Calculated mean nearest-neighbour distance and density for a set of crystals of four elements

The following table summarizes calculated mean nearest-neighbour distance and density for 13 crystals of four elements. The calculations employed PET-OMAD-S as implemented in UPET. The mean atomic mass is fixed by the chemical formula and therefore does not depend on the calculations.

```
crystal	structure	mean nearest-neighbour distance (Å)	mean atomic mass (u)	density (g/cm³)
Pb7Te3Se3S	Cm	3.0313	150.2	8.25
Cs2Pb2Br3Cl3	P4mm	3.0341	102.6	4.44
TaCu3Se3S	R3m	2.3508	80.1	6.21
Al2Ga2Sb3P	P3m1	2.5365	73.7	4.63
ScCuTeS	Pmm2	2.4351	67.0	5.37
Al3GaSb2P2	R3m	2.4609	57.0	3.87
SrTi2PbO6	Fm-3m	2.1144	48.7	6.78
Ti2GeSnS6	P4/mmm	2.5081	47.9	3.94
HfTi3C2N2	Pmm2	2.1368	46.8	7.61
GaBAsP	R3m	2.1518	46.6	4.66
WMoTeO9	P3m1	1.8955	45.9	5.47
Al4GaSbP4	Cm	2.3926	42.3	3.22
ZnAl4SnO8	C2/m	1.8956	30.0	4.73
```

The largest mean nearest-neighbour distance in the table, 3.0341 Å, belongs to Cs2Pb2Br3Cl3, and the smallest, 1.8955 Å, to WMoTeO9. A larger mean nearest-neighbour distance is, for the most part, accompanied by a higher mean atomic mass. One departure from the trend concerns Ti2GeSnS6 and TaCu3Se3S: the mean nearest-neighbour distance of Ti2GeSnS6 is larger (2.5081 Å versus 2.3508 Å), yet its mean atomic mass (47.9 u) is lower than that of TaCu3Se3S (80.1 u).

Calculations of this sort leave open whether all the crystals can be produced, as some of them have not been realised beyond theory.